**Crystals of three elements: minimum direct gap and effective electron mass**

The table below gives the minimum direct gap and effective electron mass for 13 crystals of three elements. All numbers come from PBEsol calculations run in VASP 6.6.1.

```
crystal	minimum direct gap (eV)	electron mass (mₑ)
LaTaO4 (Pbca)	2.5	0.5
PbPS3 (P2_1/c)	2.3	0.6
Mg3ZnS4 (R-3m)	2.1	0.3
Ba2SO (R-3m)	2.0	0.5
ZnSiP2 (I-42d)	1.2	0.3
CdPbSe2 (P6_3mc)	1.2	0.3
Zn2Ga2O5 (P6_3/mmc)	1.1	0.2
Sc2Cd3O6 (R3m)	0.9	0.3
HgPb3S4 (P3m1)	0.9	0.2
Ga2PbTe4 (Cccm)	0.7	0.1
Ga3InN4 (R3m)	0.6	0.1
Cd7Se6S (Imm2)	0.5	0.1
TaNbS5 (P2/m)	0.5	0.4
```

In most cases, a larger minimum direct gap goes with a larger effective electron mass. One exception can be seen when Zn2Ga2O5 is compared with TaNbS5. Zn2Ga2O5 has the larger minimum direct gap, 1.1 eV against 0.5 eV. But its effective electron mass is smaller, 0.2 mₑ against 0.4 mₑ.